## Table of crystals that contain fluorine with static permittivity, mean nearest-neighbour distance and refractive index

This table covers 12 crystals that contain fluorine. For each crystal it gives the static permittivity, mean nearest-neighbour distance and refractive index. The values come from calculations with PBE in VASP 6.6.1.

| crystal | static relative permittivity | mean nearest-neighbour distance (Å) | long-wavelength refractive index |
|---|---|---|---|
| RbF (zinc blende) | 4.00 | 2.7220 | 1.3 |
| PbF2 (fluorite) | 32.66 | 2.5958 | 1.8 |
| RbNaF2 (R-3m) | 7.60 | 2.5485 | 1.4 |
| Ba3CaF8 (Pm-3m) | 10.31 | 2.5373 | 1.5 |
| KNaF2 (R-3m) | 6.46 | 2.4845 | 1.4 |
| RbMgF3 (cubic perovskite) | 6.48 | 2.2320 | 1.5 |
| CsBiF6 (R-3) | 5.94 | 2.1844 | 1.5 |
| Li2AgF3 (P6_3/mcm) | 15.48 | 2.1259 | 1.7 |
| YSc2F9 (P-3m1) | 7.54 | 2.0466 | 1.5 |
| KNbF6 (P4_2/mcm) | 7.87 | 2.0134 | 1.4 |
| RbAlF4 (P4/mbm) | 7.34 | 2.0083 | 1.4 |
| CsBe2BO3F2 (R32) | 5.29 | 1.6401 | 1.5 |

The mean nearest-neighbour distance ranges from 1.6401 Å for CsBe2BO3F2 to 2.7220 Å for RbF. For these crystals, knowing the static permittivity does not help to guess the mean nearest-neighbour distance.